This table holds calculated values, not measured ones: the density of states near the Fermi level and Fermi velocity of 7 crystals that contain calcium, obtained with LAK in VASP. Before these calculations, I relaxed the crystal structures with PBEsol. I did not calculate the mean atomic mass. It comes directly from the chemical formula.

| crystal | structure | mean atomic mass (u) | DOS within 0.2 eV of the Fermi level (states/eV per atom) | mean Fermi velocity (×10⁵ m/s) |
|---|---|---|---|---|
| CaCdSn2 | Amm2 | 97 | 0.365 | 7.092 |
| Ca2HgSb | Heusler | 101 | 0.710 | 5.830 |
| Ca2AgGe | Amm2 | 65 | 0.511 | 4.235 |
| Ca2AuGe | Amm2 | 87 | 0.503 | 4.161 |
| CaFeO2 | P4/mmm | 32 | 0.269 | 4.012 |
| CaSi | Cmcm | 34 | 0.339 | 4.000 |
| Ca2CoAg | P4/mmm | 62 | 0.645 | 2.557 |

Of all the crystals here, CaCdSn2 has the highest Fermi velocity (7.092 ×10⁵ m/s), while Ca2CoAg has the lowest (2.557 ×10⁵ m/s). A higher mean atomic mass usually goes with a higher Fermi velocity here. The tendency does not hold for Ca2CoAg and CaFeO2. The mean atomic mass of Ca2CoAg is 62 u and that of CaFeO2 is 32 u, but the Fermi velocity of Ca2CoAg, 2.557 ×10⁵ m/s, is lower than the 4.012 ×10⁵ m/s of CaFeO2.